# Bromine-doped crystals and their substitution energy and distance to the site's neighbours

We report the substitution energy and distance to the site's neighbours of 8 bromine-doped crystals. The values were obtained from PBE+D3(BJ) calculations in GPAW.

| crystal | crystal structure | defect | substitution energy (eV) | mean distance to neighbours (Å) |
|---|---|---|---|---|
| Ga4Se3S | P3m1 | Br-doped, cell of 32 atoms | 1.033 | 2.6971 |
| NbWS4 | P-6m2 | Br-doped, cell of 24 atoms | 1.022 | 2.6462 |
| Ga4TeSe2S | P3m1 | Br-doped, cell of 32 atoms | 0.849 | 2.7185 |
| Hf2TeSe2S | P3m1 | Br-doped, +1.2% biaxial strain in the (0001) plane, cell of 24 atoms | 0.430 | 2.8081 |
| ZrHfSeS3 | P3m1 | Br-doped, cell of 24 atoms | 0.312 | 2.7778 |
| HfSnSeS3 | P3m1 | Br-doped, cell of 24 atoms | 0.250 | 2.7773 |
| ZrSnSe2S2 | P3m1 | Br-doped, cell of 24 atoms | -0.159 | 2.8752 |
| ZrHfSnSe6 | P3m1 | Br-doped, cell of 36 atoms | -0.534 | 2.8832 |

The substitution energy is highest for Br-doped Ga4Se3S and lowest for Br-doped ZrHfSnSe6. On the whole, the substitution energy and the distance to the site's neighbours move in opposite directions, with a higher substitution energy mostly matching a smaller distance to the site's neighbours. A departure from this pattern appears for Br-doped Hf2TeSe2S and Br-doped HfSnSeS3. The substitution energy is higher for Br-doped Hf2TeSe2S (0.430 eV) than for Br-doped HfSnSeS3 (0.250 eV), yet the distance to the site's neighbours is larger for Br-doped Hf2TeSe2S (2.8081 Å) than for Br-doped HfSnSeS3 (2.7773 Å). Only neutral defects are treated. The energies assume that atoms are exchanged with the pure elements.